# Volume per atom, maximum zone-centre phonon frequency without LO shift, bulk modulus and minimum optical phonon frequency calculated for crystals of space group Pmma

The table below lists the volume per atom, maximum zone-centre phonon frequency without LO shift, bulk modulus and minimum optical phonon frequency of 13 crystals of space group Pmma, all calculated with PET-OMAD-S in UPET.

| crystal | volume per atom (Å³) | max. phonon at Γ, no LO shift (cm⁻¹) | bulk modulus (GPa) | min. optical phonon at Γ (cm⁻¹) |
|---|---|---|---|---|
| IrW | 14.7 | 182.42 | 333 | 84.4 |
| TaMoN2 | 10.1 | 650.67 | 327 | 142.1 |
| PtRe | 14.6 | 180.65 | 321 | 82.7 |
| PtMo | 14.9 | 220.69 | 288 | 95.7 |
| ZrTaN2 | 11.0 | 655.63 | 274 | 112.1 |
| TaPt | 15.9 | 178.97 | 253 | 72.0 |
| VPt | 13.8 | 264.52 | 248 | 96.3 |
| NbPt | 15.9 | 207.79 | 225 | 92.5 |
| ZrHfV2W2 | 16.9 | 324.51 | 176 | 90.7 |
| Nb3W | 17.0 | 236.62 | 176 | 78.8 |
| ZrHfTa2W2 | 18.8 | 243.73 | 174 | 83.0 |
| ZrHfNb2W2 | 18.7 | 291.90 | 171 | 84.0 |
| HfTiGe2 | 17.0 | 274.70 | 122 | 45.2 |

In this set, the volume per atom was largest for ZrHfTa2W2, with 18.8 Å³, and smallest for TaMoN2, with 10.1 Å³. On the whole, the volume per atom was smaller where the bulk modulus was higher, although the tendency was not strict. IrW did not follow this tendency. Its bulk modulus was higher than that of ZrTaN2 (333 GPa against 274 GPa), yet its volume per atom was larger, at 14.7 Å³ against 11.0 Å³. For TaMoN2 and PtRe, the bulk modulus was almost the same (327 GPa and 321 GPa), while the volume per atom was clearly different (10.1 Å³ and 14.6 Å³).